The table lists the lattice parameter a, Fermi velocity, density and density of states near the Fermi level of 13 crystals with the fcc structure, calculated with PW91 in GPAW.

| crystal | a (Å) | mean Fermi velocity (×10⁵ m/s) | density (g/cm³) | DOS within 0.2 eV of the Fermi level (states/eV per atom) |
|---|---|---|---|---|
| Ti | 4.1023 | 3.4 | 4.6 | 1.7 |
| Nb | 4.2104 | 4.9 | 8.3 | 1.5 |
| Fe | 3.4920 | 3.8 | 8.7 | 1.5 |
| Co | 3.5270 | 3.7 | 8.9 | 1.2 |
| Ni | 3.5189 | 2.8 | 8.9 | 1.7 |
| Mo | 4.0019 | 5.3 | 9.9 | 1.3 |
| Pd | 3.9463 | 2.7 | 11.5 | 2.2 |
| Rh | 3.8424 | 5.8 | 12.0 | 1.4 |
| Ru | 3.8106 | 6.7 | 12.1 | 1.1 |
| Ta | 4.2221 | 5.5 | 16.0 | 1.2 |
| Au | 4.1772 | 13.2 | 17.9 | 0.3 |
| Pt | 3.9741 | 4.0 | 20.6 | 1.9 |
| Ir | 3.8705 | 7.7 | 22.0 | 0.9 |

- In this set, Pd has the lowest Fermi velocity, 2.7 ×10⁵ m/s, and Au the highest, 13.2 ×10⁵ m/s.
- As a tendency, the Fermi velocity is lower for the crystals with a higher density of states near the Fermi level.
- Nb and Co run against this tendency. The density of states near the Fermi level is 1.5 states/eV per atom for Nb and 1.2 states/eV per atom for Co, but the Fermi velocity of Nb, 4.9 ×10⁵ m/s, is higher than that of Co, 3.7 ×10⁵ m/s.